This entry collects 14 crystals of three elements. For each one, the longitudinal speed of sound, minimum optical phonon frequency and Young's modulus were calculated with rigid-ion Morse, and the runs were done in LAMMPS.

| crystal | structure | longitudinal speed of sound (km/s) | min. optical phonon at Γ (cm⁻¹) | Young's modulus (GPa) |
|---|---|---|---|---|
| MgZnO2 | P4/mmm | 7.7 | 202 | 266 |
| TiSiO4 | P-42_1m | 10.3 | 159 | 351 |
| MgZn4O5 | C2/m | 7.1 | 147 | 277 |
| BaSnO3 | cubic perovskite | 6.2 | 140 | 231 |
| Zn2SiO4 | Pbam | 7.5 | 99 | 241 |
| ZrGeO4 | Pmn2_1 | 8.7 | 95 | 315 |
| Mn3Co2O5 | R-3m | 6.5 | 88 | 204 |
| BaSr4O5 | Immm | 4.8 | 79 | 97 |
| Mg4Zn3O7 | R3m | 7.9 | 77 | 265 |
| CaZnO2 | R3m | 6.7 | 73 | 167 |
| CaSnO3 | cubic perovskite | 7.3 | -38 | 236 |
| SnSiO4 | Pmma | 7.0 | -86 | 61 |
| TiSiO4 | P-3m1 | 8.9 | -174 | 96 |
| Ca4ZnO5 | I4/mmm | 7.4 | -180 | 174 |

Of all entries, MgZnO2 has the highest minimum optical phonon frequency (202 cm⁻¹) and Ca4ZnO5 has the lowest minimum optical phonon frequency (-180 cm⁻¹). Looking down the table, you will see that a higher minimum optical phonon frequency mostly comes with a higher Young's modulus, although not in every case. The trend does not hold for Mg4Zn3O7 compared with BaSnO3. Although Mg4Zn3O7 has the higher Young's modulus, 265 GPa against 231 GPa, its minimum optical phonon frequency of 77 cm⁻¹ is lower than the 140 cm⁻¹ of BaSnO3.

The phonon frequencies below follow the usual convention, with imaginary values printed as negative numbers. Their presence means this form of the structure is not stable.